Memo on maximum atomic spin moment, change in volume per atom and distance to the site's neighbours of point defects in crystals that contain sulfur

I ran PBEsol calculations in GPAW for 10 point defects in crystals that contain sulfur and collected their maximum atomic spin moment, change in volume per atom and distance to the site's neighbours in the table below.

```
crystal  crystal structure                      defect  max. spin moment of an atom (μB)  change in volume (%)  mean distance to neighbours (Å)
MnCdS2                 R3m                      25% In                             4.031                   1.5                            2.571
Zn2SeS               P-4m2                    6.25% Mn                             4.050                   0.4                            2.419
TeSO6                  R-3  Nb-doped, cell of 32 atoms                             0.042                   2.1                            1.959
MnS                   R-3m  Fe-doped, cell of 28 atoms                             3.925                  −1.2                            2.462
KCrS2                 R-3m  Na-doped, cell of 28 atoms                             2.739                  −1.4                            2.998
ZnS            zinc blende                    12.5% Co                             2.136                  −1.3                            2.261
WS3              ReO3 type   V-doped, cell of 32 atoms                             0.042                  −0.8                            2.294
CuCSN                  R3m                      25% Co                             1.470                  −3.2                            1.848
Cd2SeS               P-4m2                      25% Mn                             4.079                  −4.1                            2.435
Cr2CdS4             spinel  Fe-doped, cell of 28 atoms                             3.059                  −2.1                            2.306
```

There is no consistent pattern linking change in volume per atom to maximum atomic spin moment among these entries. Of all entries, Nb-doped TeSO6 shows the largest change in volume per atom (2.1 %), while Cd2SeS with 25% Mn shows the smallest change in volume per atom (−4.1 %).